Crystals of two elements: net spin moment per atom and density of states near the Fermi level

Calculated values (PBEsol, Quantum ESPRESSO) of the net spin moment per atom and density of states near the Fermi level are tabulated for 9 crystals of two elements.

| crystal | net moment per atom (μB) | DOS within 0.2 eV of the Fermi level (states/eV per atom) |
|---|---|---|
| NiPd (CsCl type) | 0.5 | 1.50 |
| FeCo4 (I4/mmm) | 1.8 | 0.91 |
| FePd (NiAs type) | 1.6 | 0.89 |
| Mn3Al4 (Immm) | 1.0 | 0.71 |
| Mn3Ga4 (Immm) | 1.1 | 0.69 |
| Mn3B4 (Immm) | 0.7 | 0.63 |
| Al3Co (P-6m2) | 0.1 | 0.60 |
| CoCu5 (P4/mmm) | 0.3 | 0.58 |
| Cr2Se3 (R-3) | 0.0 | 0.13 |

The net spin moment per atom of FeCo4, 1.8 μB, is the largest net spin moment per atom in the table. At the other end stands Cr2Se3 with 0.0 μB. Crystals with a larger net spin moment per atom mostly have a higher density of states near the Fermi level as well. An exception is Mn3Ga4: its net spin moment per atom is larger than that of NiPd (1.1 μB against 0.5 μB), yet its density of states near the Fermi level is lower (0.69 states/eV per atom against 1.50 states/eV per atom). A steady rise in the net spin moment per atom is found down the group in Mn3B4 0.7 μB, Mn3Al4 1.0 μB, Mn3Ga4 1.1 μB.